## Longitudinal speed of sound, density, mean nearest-neighbour distance and effective electron mass for a set of crystals of three elements

Listed here are longitudinal speed of sound, density, mean nearest-neighbour distance and effective electron mass for 10 crystals of three elements. They were obtained from calculations with the unnamed code at the PBE level.

| crystal | longitudinal speed of sound (km/s) | density (g/cm³) | mean nearest-neighbour distance (Å) | electron mass (mₑ) |
|---|---|---|---|---|
| K2TiAs2 (Ibam) | 3.43 | 2.9 | 2.85 | 1.795 |
| GeSnF4 (C222_1) | 2.03 | 3.8 | 2.01 | 0.835 |
| MgZnO2 (P-4m2) | 6.60 | 4.1 | 1.99 | 0.262 |
| Ga2Te2S (Cc) | 3.05 | 4.7 | 2.47 | 0.183 |
| MgGe2O5 (Cmcm) | 7.37 | 4.7 | 1.89 | 0.287 |
| MgCo2O4 (Pmmn) | 6.54 | 5.0 | 1.93 | 1.062 |
| MgGa2O4 (Imma) | 7.50 | 5.1 | 1.93 | 0.249 |
| Y3GaO6 (R3) | 6.37 | 5.4 | 2.11 | 0.459 |
| TaAgO3 (Fd-3m) | 5.19 | 7.7 | 2.13 | 0.413 |
| HfPbO3 (P4/mbm) | 5.16 | 10.1 | 2.22 | 0.292 |

The highest longitudinal speed of sound in the table belongs to MgGa2O4 (7.50 km/s), the lowest to GeSnF4 (2.03 km/s). There is a tendency for the mean nearest-neighbour distance to be smaller in crystals whose longitudinal speed of sound is higher, with some exceptions.

The tendency does not hold for HfPbO3 compared with GeSnF4. With a higher longitudinal speed of sound (5.16 km/s, against 2.03 km/s for GeSnF4), HfPbO3 has a larger mean nearest-neighbour distance, 2.22 Å against 2.01 Å. A mean longitudinal speed of sound of 6.39 km/s is found for the 7 crystals that contain oxygen, and one of 2.84 km/s for the rest.